**Crystals of the CsCl type that contain tin and their calculated lattice parameter a, formation energy and density**

For 7 crystals of the CsCl type that contain tin, the lattice parameter a, formation energy and density were calculated with PET-OMat-S, using UPET. The results are given in the table below.

\begin{tabular}{lrrr}
\hline
crystal & a (Å) & formation energy (eV/atom) & density (g/cm³) \\
\hline
SiSn & 3.505 & 0.4934 & 5.66 \\
FeSn & 3.137 & 0.2873 & 9.39 \\
CoSn & 3.155 & 0.1374 & 9.39 \\
SnBi & 3.899 & 0.1353 & 9.18 \\
NiSn & 3.197 & 0.0115 & 9.02 \\
PdSn & 3.365 & -0.3647 & 9.81 \\
ThSn & 3.879 & -0.4213 & 9.98 \\
\hline
\end{tabular}

The formation energy is highest for SiSn, at 0.4934 eV/atom, and lowest for ThSn, at -0.4213 eV/atom. On the whole, a higher formation energy goes together with a lower density in this table. One exception concerns FeSn and NiSn. The formation energy is higher for FeSn (0.2873 eV/atom) than for NiSn (0.0115 eV/atom), while the density of FeSn, at 9.39 g/cm³, is higher than that of NiSn, at 9.02 g/cm³.